# Computed values of transverse speed of sound and Poisson's ratio for crystals that contain calcium

For 15 crystals that contain calcium, the transverse speed of sound and Poisson's ratio were calculated with PET-OMAD-S, using UPET, and the results are collected in the following table.

| crystal | structure | transverse speed of sound (km/s) | Poisson's ratio |
|---|---|---|---|
| SrCa7 | P-6m2 | 2.07 | 0.3008 |
| Ca3Ga3GeSn2H3 | R3 | 2.38 | 0.2635 |
| CaCd3F8 | Pm-3m | 2.36 | 0.3622 |
| CaLiAlAg | F-43m | 1.70 | 0.3859 |
| CaF2 | fluorite | 3.65 | 0.2766 |
| Ca3Cd2Hg | P-3m1 | 1.89 | 0.2675 |
| CaAuSb | half-Heusler | 2.00 | 0.2808 |
| CaAl2C2 | P-3m1 | 5.89 | 0.1689 |
| CaLa | P4/mmm | 1.25 | 0.3632 |
| SrCaPd4P4 | Cmmm | 2.80 | 0.3030 |
| BaCaS2 | P4/mmm | 2.89 | 0.2530 |
| Sr2CaMgCu4P4 | C2/m | 3.11 | 0.2463 |
| BaCaPd4Sb4 | I4/mmm | 1.80 | 0.3419 |
| CaAl2Ga2 | P-3m1 | 2.18 | 0.3402 |
| Ca2MgTe3 | P-3m1 | 2.42 | 0.2393 |

Of the crystals listed, CaLiAlAg has the highest Poisson's ratio (0.3859), while CaAl2C2 has the lowest Poisson's ratio (0.1689). A tendency can be seen in the table: where the Poisson's ratio is higher, the transverse speed of sound is usually lower.

The trend does not hold for CaCd3F8 and Ca3Cd2Hg: although CaCd3F8 has the higher Poisson's ratio of the two (0.3622 against 0.2675), its transverse speed of sound of 2.36 km/s is higher than the 1.89 km/s of Ca3Cd2Hg. A further exception is given by CaF2 and Ca2MgTe3: CaF2 has the higher Poisson's ratio (0.2766 against 0.2393), yet its transverse speed of sound of 3.65 km/s is higher than the 2.42 km/s found for Ca2MgTe3.